# Crystals of space group R3m: maximum atomic spin moment and mean nearest-neighbour distance

The table lists maximum atomic spin moment and mean nearest-neighbour distance for 8 crystals of space group R3m. All values were calculated at the PBE level with GPAW. These calculations do not show whether all of these crystals can be made. Some exist only on paper.

\begin{tabular}{lrr}
\hline
crystal & max. spin moment of an atom (μB) & mean nearest-neighbour distance (Å) \\
\hline
CdCoO2 & 2.484 & 2.019 \\
CrCuS2 & 2.710 & 2.301 \\
CrCuAsBr & 2.872 & 2.418 \\
Mn2PBr & 4.127 & 2.432 \\
LiFe6SiGe3 & 1.685 & 2.442 \\
Mn2CoPdSb2 & 3.572 & 2.532 \\
Mn2CoAgSb2 & 3.740 & 2.537 \\
CrTlS2 & 2.638 & 2.585 \\
\hline
\end{tabular}

Among the crystals listed, mean nearest-neighbour distance is largest for CrTlS2 and smallest for CdCoO2, with 2.585 Å and 2.019 Å respectively. Maximum atomic spin moment and mean nearest-neighbour distance show no clear relation in this table.